Listed below are the band gaps of 9 crystals that contain tin, as calculated with r2SCAN+rVV10 in VASP. All structures were first relaxed with rVV10, and these relaxed structures were used here. Unlike the other columns, the mean atomic mass was not calculated but taken from the formula.

```
crystal    structure  band gap (eV)  mean atomic mass (u)
SnSb2Te4        R-3m           0.24                   125
Sn2TeSe2S       P3m1           0.00                    93
SnSe2      CdI2 type           0.46                    92
SnO           P4/nmm           0.49                    67
CdSnO2          P4mm           0.93                    66
ZrSnSeS3        P3m1           0.82                    64
NbSn2BiO6       Pmm2           1.87                    64
CuSnO2          P4mm           0.00                    54
ZnGe2SnO5       P3m1           0.00                    45
```

Sorting the entries by mean atomic mass does not put them in any recognisable order of band gap. As with any set of calculations of this kind, it remains open whether every crystal can be made. Some are known only on paper.